Here are 11 point defects in crystals that contain silicon with their outward shift of the neighbours and maximum shift of a host atom, all calculated with MACE-MPA-0 in MACE 0.3.16.

| crystal | crystal structure | defect | mean outward shift of neighbours (Å) | max. shift of a host atom (Å) |
|---|---|---|---|---|
| SiGe3 | P3m1 | Si-on-Ge antisite (site 6 of 6), cell of 32 atoms | -0.05 | 0.050 |
| SiC | P6_3mc | C vacancy (site 2 of 2), cell of 71 atoms | -0.06 | 0.066 |
| Si7Ge3Sn2 | P3m1 | Ge-on-Si antisite (site 7 of 7), cell of 36 atoms | 0.06 | 0.088 |
| TiTaSi4 | F222 | Ti vacancy, cell of 35 atoms | -0.02 | 0.103 |
| Pt2Si3 | P6_3/mmc | Si vacancy (4-fold site), cell of 29 atoms | 0.00 | 0.131 |
| Si3Bi4O12 | I-43d | Si-on-Bi antisite, cell of 38 atoms | -0.17 | 0.248 |
| Si | diamond | Si vacancy, cell of 53 atoms | -0.25 | 0.249 |
| SiGe | zinc blende | Si vacancy, cell of 53 atoms | -0.27 | 0.269 |
| Cd2MoSiO7 | Cm | O vacancy (site 5 of 5), cell of 32 atoms | 0.10 | 0.281 |
| Si3Ge5 | R3m | Ge vacancy (site 4 of 10), cell of 47 atoms | -0.20 | 0.359 |
| SiSn3O8 | Immm | O vacancy (next to 1 Si), cell of 35 atoms | 0.24 | 0.787 |

The outward shift of the neighbours is largest for the O vacancy in SiSn3O8, at 0.24 Å, and smallest for the Si vacancy in SiGe, at -0.27 Å. The outward shift of the neighbours tells you little about the maximum shift of a host atom here. The two show no clear link in this table. Of the crystals in the table, 3 contain oxygen. Their mean outward shift of the neighbours is 0.06 Å, against -0.10 Å for the others.